Listed below are the density, mean nearest-neighbour distance and density of states near the Fermi level of 10 crystals that contain germanium. All values were calculated with r2SCAN in VASP 6.6.1.

```
crystal             density (g/cm³)  mean nearest-neighbour distance (Å)  DOS within 0.2 eV of the Fermi level (states/eV per atom)
SrAl2Ge2 (P-3m1)               4.12                                2.682                                                        0.1
PdRuGe2 (Pmc2_1)               9.54                                2.477                                                        0.1
Pt2SiGe (Pmn2_1)              12.94                                2.456                                                        0.2
ZnGa2GeO6 (P4/mmm)             5.80                                1.967                                                        0.3
YGe3 (Cmcm)                    6.17                                2.604                                                        0.3
NbMoSi2Ge2 (F222)              7.24                                2.558                                                        0.4
PdRu3Ge4 (Pm)                  9.66                                2.482                                                        0.4
TiNbSiGe (Pmm2)                6.33                                2.603                                                        0.5
CoIrSiGe (Pmn2_1)             10.74                                2.346                                                        0.5
BaTiGe (P4/nmm)                4.37                                2.897                                                        1.2
```

In this set, the mean nearest-neighbour distance does not follow the density of states near the Fermi level in any clear way.